Point defects in crystals that contain bismuth: distance to the site's neighbours and change in volume per atom

The distance to the site's neighbours and change in volume per atom of 9 point defects in crystals that contain bismuth were calculated with MACE-MPA-0, using MACE, and are collected in the table.

| crystal | crystal structure | defect | mean distance to neighbours (Å) | change in volume (%) |
|---|---|---|---|---|
| AlBiO3 | R3c | Cd-doped, cell of 40 atoms | 2.416 | −1.7 |
| Ag3BiTe4 | C2/m | S-doped, cell of 24 atoms | 2.897 | −1.6 |
| Al4Bi2O9 | Pbam | Ge-doped, cell of 30 atoms | 2.019 | −1.2 |
| YNiBi | half-Heusler | Se-doped, cell of 24 atoms | 2.858 | −1.1 |
| BiFeO3 | R3c | Ta-doped, cell of 40 atoms | 2.047 | −0.4 |
| Ca4BiAs | I4mm | P-doped, cell of 30 atoms | 3.197 | −0.4 |
| Au4SnBi | R3 | Pb-doped, cell of 24 atoms | 3.391 | −0.1 |
| GaBi | zinc blende | In-doped, cell of 32 atoms | 2.903 | 1.0 |
| Na3Li3Bi2 | P-6m2 | 16.7% Zn | 3.248 | 1.1 |

- Pb-doped Au4SnBi has the largest distance to the site's neighbours in the table (3.391 Å) and Ge-doped Al4Bi2O9 the smallest (2.019 Å).
- On the whole, the distance to the site's neighbours is larger where the change in volume per atom is larger.
- Ta-doped BiFeO3 and S-doped Ag3BiTe4 go against this: Ta-doped BiFeO3 has the larger change in volume per atom (−0.4 % against −1.6 %), yet its distance to the site's neighbours is smaller (2.047 Å against 2.897 Å).
- The mean distance to the site's neighbours is 2.161 Å over the 3 crystals that contain oxygen and 3.082 Å over the remainder.